Using r2SCAN+D3(BJ) in the unnamed code, we obtained the band gap, formation energy, electronic permittivity and maximum zone-centre phonon frequency without LO shift of 8 crystals that contain carbon. The table shows them.

```
crystal    structure  band gap (eV)  formation energy (eV/atom)  electronic relative permittivity  max. phonon at Γ, no LO shift (cm⁻¹)
PH13C16O2        P-1           1.30                       -0.17                               3.7                               3236.22
As2TeH4C      P2_1/c           1.50                        0.51                               4.2                               2197.04
CuCNO         P6_3mc           1.78                       -0.16                               3.9                               2417.68
Au2C2SN2O         Pm           1.90                        0.10                               4.5                               2265.07
CuCSN         P6_3mc           2.10                        0.10                               4.7                               2212.68
CuSeCN        P6_3mc           2.13                        0.26                               4.6                               2199.40
Si3CO8          C2/m           3.67                       -1.96                               3.9                               1004.99
Na2C2SN2O         Pm           4.37                       -0.73                               2.5                               2252.98
```

In most cases, a higher electronic permittivity goes with a higher formation energy. An exception is CuCSN. Its electronic permittivity of 4.7 is higher than the 4.2 of As2TeH4C. Its formation energy of 0.10 eV/atom is lower than the 0.51 eV/atom of As2TeH4C. The highest electronic permittivity in the table belongs to CuCSN (4.7). The lowest electronic permittivity belongs to Na2C2SN2O (2.5). On average, the electronic permittivity is 3.7 for the 5 crystals that contain oxygen. For the rest, it is 4.5. Calculations of this kind cannot confirm that each crystal can be made. Some of them exist only on paper.